**Survey of density, volume per atom and band gap across crystals of space group I-4m2 that contain arsenic**

For 9 crystals of space group I-4m2 that contain arsenic, the density, volume per atom and band gap were calculated with PBE using the unnamed code, and the results are collected in the table below. Unlike the other columns, the mean atomic mass is taken from the formula rather than from the calculations.

| crystal | density (g/cm³) | volume per atom (Å³) | band gap (eV) | mean atomic mass (u) |
|---|---|---|---|---|
| InAs | 5.33 | 29.6 | 0.00 | 94.87 |
| Ga5Sb3As2 | 5.24 | 27.4 | 0.00 | 86.37 |
| Ga2BAs3 | 5.17 | 20.1 | 0.47 | 62.50 |
| Ga5As2P3 | 4.47 | 22.0 | 0.94 | 59.14 |
| Ga5Sb2As3 | 5.19 | 26.1 | 0.00 | 81.69 |
| AlB2As3 | 4.49 | 16.9 | 0.63 | 45.56 |
| Ga3As2P | 4.75 | 22.7 | 0.58 | 65.00 |
| Ga3AsP2 | 4.40 | 21.8 | 1.05 | 57.67 |
| GaB2As3 | 5.21 | 16.8 | 0.51 | 52.68 |

As a rule, though not without exceptions, the crystals with a larger band gap are those with a lower density. One departure from the trend involves GaB2As3 and Ga2BAs3. The band gap is 0.51 eV for GaB2As3 and 0.47 eV for Ga2BAs3, whereas the density is 5.21 g/cm³ and 5.17 g/cm³ respectively, so the density of GaB2As3 is higher despite its larger band gap. As a rule, PBE underestimates band gaps relative to measurement. Volumes from PBE tend to be a little larger than measured ones, which makes the densities slightly low.